Crystals that contain tin and their calculated minimum direct gaps

For 9 crystals that contain tin, the minimum direct gaps were calculated with evGW@r2SCAN using VASP 6.6.1, and the results are collected in the table below. The calculations were performed on crystal structures that had first been relaxed with HSE06. Unlike the other columns, the mean atomic mass is not calculated but is determined by the formula alone.

<table>
<tr><th>crystal</th><th>structure</th><th>mean atomic mass (u)</th><th>minimum direct gap (eV)</th></tr>
<tr><td>Li8SiSnO8</td><td>Amm2</td><td>18.4</td><td>7.3</td></tr>
<tr><td>Li8ZrSnO8</td><td>Amm2</td><td>21.9</td><td>6.6</td></tr>
<tr><td>Si3Sn3N8</td><td>C2</td><td>39.5</td><td>3.3</td></tr>
<tr><td>Cd4SiSnO8</td><td>P2/m</td><td>51.7</td><td>2.4</td></tr>
<tr><td>Cd2SnO4</td><td>Pbam</td><td>58.2</td><td>2.0</td></tr>
<tr><td>ZrSnPb2O6</td><td>Pmm2</td><td>72.0</td><td>4.0</td></tr>
<tr><td>ZnSnAsP</td><td>I2_12_12_1</td><td>72.5</td><td>1.2</td></tr>
<tr><td>Cd2Sn2AsP3</td><td>C2</td><td>78.8</td><td>0.8</td></tr>
<tr><td>ZnSnAs2</td><td>I-42d</td><td>83.5</td><td>0.7</td></tr>
</table>

On the whole, the mean atomic mass is lower where the minimum direct gap is larger. ZrSnPb2O6 departs from this tendency: its minimum direct gap is larger than that of Cd4SiSnO8 (4.0 eV against 2.4 eV), yet its mean atomic mass is higher (72.0 u against 51.7 u).